# Results for point defects in crystals that contain titanium: density of states near the Fermi level, change in volume per atom and substitution energy

Below are the density of states near the Fermi level, change in volume per atom and substitution energy of 6 point defects in crystals that contain titanium. They were calculated with the unnamed code, using r2SCAN.

```
crystal   crystal structure                      defect  DOS within 0.4 eV of the Fermi level (states/eV per atom)  change in volume (%)  substitution energy (eV)
ZrTiSi4                Amm2  Mo-doped, cell of 30 atoms                                                       0.31                  −0.4                     1.496
Ti3CN2                 C2/m   F-doped, cell of 36 atoms                                                       0.35                   1.3                    −0.789
HfTi7Si8                 Pm  Zr-doped, cell of 32 atoms                                                       0.36                   1.3                    −0.101
ZrTi2N3              I4/mmm  Hf-doped, cell of 30 atoms                                                       0.39                   1.4                    −0.002
Ti4O5                  I4/m   N-doped, cell of 36 atoms                                                       0.40                   0.0                     1.473
Ti3AlC                Pm-3m  Nb-doped, cell of 40 atoms                                                       0.66                   0.4                     0.651
```

Of all entries, the substitution energy of Mo-doped ZrTiSi4 was highest (1.496 eV), and that of F-doped Ti3CN2 was lowest (−0.789 eV). As a tendency, the change in volume per atom was smaller for crystals with a higher substitution energy. Against this tendency, the change in volume per atom of Hf-doped ZrTi2N3 (1.4 %) was larger than that of F-doped Ti3CN2 (1.3 %), even though its substitution energy was higher (−0.002 eV against −0.789 eV).